Listed here are 10 films with (110) faces with their surface energy, mean nearest-neighbour distance and minimum direct gap, each obtained from a PBEsol calculation in SIESTA.

```
crystal,crystal structure,film,surface energy (J/m²),mean nearest-neighbour distance (Å),minimum direct gap (eV)
ScN(110),rock salt,9.6 Å,3.0,2.1112,0.7
MgZnO2(110),P4/mmm,8.4 Å,1.1,2.1112,2.8
ZnGeAs2(110),I-42d,4.1 Å,0.6,2.3967,1.1
ZnSe(110),zinc blende,12.2 Å,0.5,2.4301,1.9
GaAgSe2(110),I-42d,6.3 Å,0.4,2.4412,1.4
HgS(110),zinc blende,4.2 Å,0.3,2.4719,1.7
MgTe2(110),Pa-3,5.0 Å,0.5,2.8060,1.1
CsTlICl(110),P4mm,10.2 Å,0.1,3.1441,2.8
TlBr(110),rock salt,13.9 Å,0.2,3.1549,2.4
KCl(110),CsCl type,13.2 Å,0.3,3.2001,4.7
```

The highest surface energy in the table belongs to ScN(110), at 3.0 J/m², and the lowest to CsTlICl(110), at 0.1 J/m². In general, the mean nearest-neighbour distance is smaller where the surface energy is higher, with some exceptions. For KCl(110) and CsTlICl(110), things go the other way: KCl(110) leads in surface energy with 0.3 J/m² against 0.1 J/m², but its mean nearest-neighbour distance is larger, at 3.2001 Å compared with 3.1441 Å.